### Mean nearest-neighbour distance, density of states near the Fermi level, density and band gap of crystals that contain magnesium

Calculated values of mean nearest-neighbour distance, density of states near the Fermi level, density and band gap for 6 crystals that contain magnesium follow. Method: PBEsol, program: VASP 6.6.1.

| crystal | structure | mean nearest-neighbour distance (Å) | DOS within 0.2 eV of the Fermi level (states/eV per atom) | density (g/cm³) | band gap (eV) |
|---|---|---|---|---|---|
| La2MgPb | P6_3/mmc | 3.01 | 0.78 | 7.012 | 0.00 |
| MgScTaAs | Pmmn | 2.62 | 0.70 | 6.692 | 0.00 |
| MgScInC | P-6m2 | 2.48 | 0.52 | 4.427 | 0.00 |
| Mg3Cu3As4 | P-43m | 2.49 | 0.48 | 4.780 | 0.00 |
| Li2Mg3Au | P-3m1 | 2.77 | 0.34 | 4.417 | 0.00 |
| MgSiGe | R3m | 2.59 | 0.27 | 3.484 | 0.00 |

As a rule, the entries with higher densities also show higher densities of states near the Fermi level. Counterexample: Mg3Cu3As4, density 4.780 g/cm³, density of states near the Fermi level 0.48 states/eV per atom, against MgScInC, density 4.427 g/cm³, density of states near the Fermi level 0.52 states/eV per atom. The density is higher for Mg3Cu3As4, the density of states near the Fermi level lower. The density ranges from 3.484 g/cm³ for MgSiGe to 7.012 g/cm³ for La2MgPb.